The table below holds the band gap and formation energy for 6 crystals that contain magnesium. All values are computed with PBE in GPAW.

\begin{tabular}{lrr}
\hline
crystal & band gap (eV) & formation energy (eV/atom) \\
\hline
LaMg2TaO6 (R-3) & 4.3 & -2.87 \\
Mg2ZnCdO4 (P4/mmm) & 0.2 & -1.81 \\
MgCdSn2S4 (Amm2) & 1.8 & -0.62 \\
SrCa2MgSn2 (Pmn2\_1) & 0.0 & -0.50 \\
Mg14SiSb (Amm2) & 0.0 & 0.01 \\
Mg2AgGe (F-43m) & 0.0 & 0.01 \\
\hline
\end{tabular}

Most crystals with a larger band gap come out with a lower formation energy. Compare MgCdSn2S4 with Mg2ZnCdO4. With 1.8 eV against 0.2 eV, MgCdSn2S4 has a larger band gap, yet its formation energy of -0.62 eV/atom is higher than the -1.81 eV/atom of Mg2ZnCdO4. With PBE, calculated band gaps are usually below the measured ones.